Here are 14 point defects in crystals that contain magnesium with their maximum atomic spin moment and gap between filled and empty levels. These values come from WC calculations run in SIESTA 5.4.2. The crystal structures were relaxed beforehand with r2SCAN, not with the method used for these values.

```
crystal    crystal structure                        defect  max. spin moment of an atom (μB)  gap between filled and empty levels (eV)
Mg2Zn3O5                Imm2                         10% N                              0.73                                      0.00
MgInAg2F7               Imma    Hg-doped, cell of 44 atoms                              0.31                                      0.00
MgTe                wurtzite    Fe-doped, cell of 48 atoms                              3.38                                      0.00
Mg2SiO4                P-3m1    Bi-doped, cell of 42 atoms                              0.26                                      0.38
Mg2ZnHgO4               Amm2  Zn vacancy, cell of 31 atoms                              0.34                                      0.07
MgSe                wurtzite    Ge-doped, cell of 48 atoms                              1.12                                      0.00
MgO2                    Pa-3    Li-doped, cell of 48 atoms                              0.08                                      0.00
MgTiO3                   R-3                       8.33% P                              0.61                                      0.56
MgZn2CdO4                 Pm                       6.25% N                              0.57                                      0.36
MgZn4S5                  R3m                       6.67% P                              0.59                                      0.00
Mg2CdSe3                  Cc     P-doped, cell of 36 atoms                              0.53                                      0.18
Mg4ZnO5                 C2/m    Ag-doped, cell of 30 atoms                              0.39                                      0.22
MgSiO3                  C2/c                        25% Sb                              0.27                                      0.02
La2MgGeO6                R-3    Bi-doped, cell of 70 atoms                              0.20                                      0.30
```

Sorting by gap between filled and empty levels doesn't put the maximum atomic spin moment values in any recognisable order for this table. Averaged over the 9 crystals that contain oxygen, the gap between filled and empty levels comes to 0.21 eV, compared with 0.04 eV for the remaining ones.